We calculated the defect formation energy, maximum shift of a host atom and outward shift of the neighbours of 10 point defects in crystals that contain silver with PBE in the unnamed code, and the table collects the results.

<table>
<tr><th>crystal</th><th>crystal structure</th><th>defect</th><th>defect formation energy (eV)</th><th>max. shift of a host atom (Å)</th><th>mean outward shift of neighbours (Å)</th></tr>
<tr><td>AgBiAsI</td><td>R3m</td><td>As vacancy, cell of 27 atoms</td><td>0.689</td><td>1.0</td><td>-0.60</td></tr>
<tr><td>AlGaAg2Se4</td><td>I-4</td><td>Se vacancy, cell of 39 atoms</td><td>2.649</td><td>0.8</td><td>0.06</td></tr>
<tr><td>SrCdAg4O4</td><td>C2</td><td>Ag vacancy (site 1 of 2), cell of 29 atoms</td><td>1.137</td><td>0.7</td><td>0.29</td></tr>
<tr><td>AgO</td><td>P4_2/mmc</td><td>Ag vacancy, cell of 31 atoms</td><td>0.839</td><td>0.2</td><td>0.24</td></tr>
<tr><td>InAgSe2</td><td>I-42d</td><td>Ag vacancy, cell of 31 atoms</td><td>0.898</td><td>0.2</td><td>-0.17</td></tr>
<tr><td>Ag2F</td><td>CdI2 type</td><td>Ag vacancy, cell of 26 atoms</td><td>-0.486</td><td>0.1</td><td>0.07</td></tr>
<tr><td>Ag6SnSb</td><td>Pmm2</td><td>Ag vacancy (site 1 of 4), cell of 31 atoms</td><td>0.232</td><td>0.1</td><td>-0.04</td></tr>
<tr><td>LiAg</td><td>P3m1</td><td>Li vacancy (site 1 of 2), cell of 35 atoms</td><td>0.516</td><td>0.1</td><td>-0.02</td></tr>
<tr><td>Li2MgZnAg4</td><td>R-3m</td><td>Mg-on-Li antisite, cell of 32 atoms</td><td>0.084</td><td>0.1</td><td>0.03</td></tr>
<tr><td>AgAu7</td><td>Fm-3m</td><td>Au vacancy (next to 12 Au), cell of 31 atoms</td><td>0.459</td><td>0.1</td><td>-0.06</td></tr>
</table>

The defect formation energy and the outward shift of the neighbours vary here without a clear connection. The largest outward shift of the neighbours belongs to the Ag vacancy in SrCdAg4O4, at 0.29 Å. The smallest belongs to the As vacancy in AgBiAsI, at -0.60 Å.

Each defect energy is for a neutral defect, with the pure elements as the source and sink of atoms.